### Calculated densities of states near the Fermi level of crystals that contain vanadium

Calculations with PBE in FLEUR MaX-R8.1 gave the densities of states near the Fermi level of 9 crystals that contain vanadium, which are collected in the table below. These calculations were based on structures that had earlier been relaxed with LDA. The mean atomic mass did not come from the calculations. It was obtained directly from the formula of each crystal.

| crystal | structure | mean atomic mass (u) | DOS within 0.2 eV of the Fermi level (states/eV per atom) |
|---|---|---|---|
| V6PN2 | P312 | 41 | 0.658 |
| V3Pd | Pm-3n | 65 | 1.473 |
| VCo2Si | Heusler | 49 | 0.922 |
| HfNb2VN4 | P2/m | 59 | 0.544 |
| ZrVSi2 | Pmmm | 50 | 0.728 |
| V3Ir | Pm-3n | 86 | 0.644 |
| Ta2VC3 | Immm | 75 | 0.414 |
| Sc2VN3 | P-3m1 | 30 | 0.270 |
| VO2 | fluorite | 28 | 0.622 |

The highest density of states near the Fermi level in the table was that of V3Pd (1.473 states/eV per atom), and the lowest was that of Sc2VN3 (0.270 states/eV per atom). The mean atomic mass and the density of states near the Fermi level did not appear to be related in any clear way for these crystals. The 3 crystals that contain nitrogen had a mean density of states near the Fermi level of 0.491 states/eV per atom, compared with 0.800 states/eV per atom for the others.